### Table of effective electron mass and band gap for single layers

Calculations with PBE, performed in Quantum ESPRESSO, provide the effective electron mass and band gap of the 6 single layers shown below. The crystal structures were relaxed beforehand with r2SCAN.

```
crystal     electron mass (mₑ)  band gap (eV)
ZnSnS2                    0.55          1.724
ZnSnTe2                   0.32          1.112
PtTeSe                    0.94          0.993
Pt4Te4SeS3                1.24          0.961
Pt2Te2SeS                 1.58          0.958
PtTeS                     1.03          0.905
```

As a rule, though with some exceptions, the effective electron mass is smaller for crystals whose band gap is larger. Against this tendency, the effective electron mass of ZnSnS2 is larger than that of ZnSnTe2, 0.55 mₑ as opposed to 0.32 mₑ, even though ZnSnS2 has the larger band gap of the two (1.724 eV as opposed to 1.112 eV). For the 3 crystals that contain selenium, the mean band gap comes to 0.971 eV, whereas the other crystals average 1.247 eV. Among these crystals, ZnSnS2 shows the largest band gap (1.724 eV), while PtTeS shows the smallest (0.905 eV).